Here we look at 7 crystals that contain strontium. Their Poisson's ratio, volume per atom and Debye temperature, given in the table, come from calculations with r2SCAN carried out in the unnamed plane-wave code.

| crystal | structure | Poisson's ratio | volume per atom (Å³) | elastic Debye temperature (K) |
|---|---|---|---|---|
| BaSrO2 | P-6m2 | 0.299 | 18.7 | 323.06 |
| Sr2ZrTiO6 | Amm2 | 0.284 | 13.3 | 525.13 |
| SrNiBr6 | R-3m | 0.276 | 30.5 | 134.59 |
| SrO | NiAs type | 0.271 | 16.9 | 399.83 |
| SrHg | CsCl type | 0.265 | 31.2 | 162.73 |
| Sr3GaN3 | P6_3/m | 0.246 | 19.2 | 367.85 |
| SrCd | CsCl type | 0.243 | 33.0 | 187.90 |

The Poisson's ratio is highest for BaSrO2, at 0.299, and lowest for SrCd, at 0.243. There is a general tendency for the volume per atom to be smaller in crystals whose Poisson's ratio is higher, even if not every pair follows it. BaSrO2 and Sr2ZrTiO6 go against this tendency. BaSrO2 has the higher Poisson's ratio (0.299 against 0.284), yet its volume per atom is larger: 18.7 Å³ against 13.3 Å³.